## Comparison of bulk modulus and Young's modulus across crystals that contain antimony

Calculations with SevenNet-l3i5+D3(BJ) in SevenNet were carried out for 10 crystals that contain antimony, and the resulting bulk modulus and Young's modulus are tabulated below.

| crystal | bulk modulus (GPa) | Young's modulus (GPa) |
|---|---|---|
| NaSbSe2 (R-3m) | 41.14 | 51.79 |
| Si2Sb2Te3S3 (P1) | 24.20 | 28.16 |
| BiSbTe3 (P2/m) | 37.59 | 42.24 |
| AlSbTeSe2 (R3m) | 36.13 | 37.06 |
| Al4In4Sb4As3P (R3m) | 56.42 | 55.16 |
| GaIn5Sb5As (Cm) | 43.03 | 36.34 |
| GaIn5Sb3As3 (Cm) | 47.55 | 43.67 |
| AlIn2Sb3 (P3m1) | 44.32 | 35.99 |
| Al3InSbAs3 (Cm) | 61.69 | 65.24 |
| LiNbAgSbO6 (R3) | 151.70 | 188.00 |

On the whole, a higher Young's modulus is accompanied by a higher bulk modulus, though some exceptions occur. The trend does not hold for BiSbTe3 and AlIn2Sb3: although BiSbTe3 has the higher Young's modulus of the two (42.24 GPa against 35.99 GPa), its bulk modulus of 37.59 GPa is lower than the 44.32 GPa of AlIn2Sb3. At one end of the range lies LiNbAgSbO6, whose Young's modulus of 188.00 GPa is the highest in the table. At the other end lies Si2Sb2Te3S3, with 28.16 GPa.

Whether all of these crystals can actually be made is not shown by calculations of this kind, and some exist only on paper.